### A survey of films with (0001) faces: computed minimum direct gap and electron affinity

The table below collects the minimum direct gap and electron affinity of 6 films with (0001) faces, all of which were calculated at the HSE03 level with VASP. The crystal structures used here had previously been relaxed with PBE.

| crystal | crystal structure | film | minimum direct gap (eV) | electron affinity (eV) |
|---|---|---|---|---|
| NaLi2Bi(0001) | – | 8 Å, Na at the surface | 0.35 | 1.774 |
| Rb2KBi(0001) | – | 12 Å, K at the surface | 0.47 | 2.230 |
| CsRb2Bi(0001) | – | 12 Å, Cs at the surface | 0.49 | 1.781 |
| Li3Bi(0001) | – | 8 Å, Li at the surface | 1.28 | 2.021 |
| Na3P(0001) | P6_3/mmc | 4.4 Å | 0.79 | 2.010 |
| SiO2(0001) | P3_121 | 9.2 Å | 4.98 | 4.508 |

The largest electron affinity in the set belongs to SiO2(0001) (4.508 eV), and the smallest to NaLi2Bi(0001) (1.774 eV). The data suggest that the minimum direct gap is generally larger in crystals whose electron affinity is larger. One pair that goes against it is Rb2KBi(0001) and Na3P(0001). Although Rb2KBi(0001) has the larger electron affinity, 2.230 eV compared with 2.010 eV, its minimum direct gap of 0.47 eV is smaller than the 0.79 eV of Na3P(0001).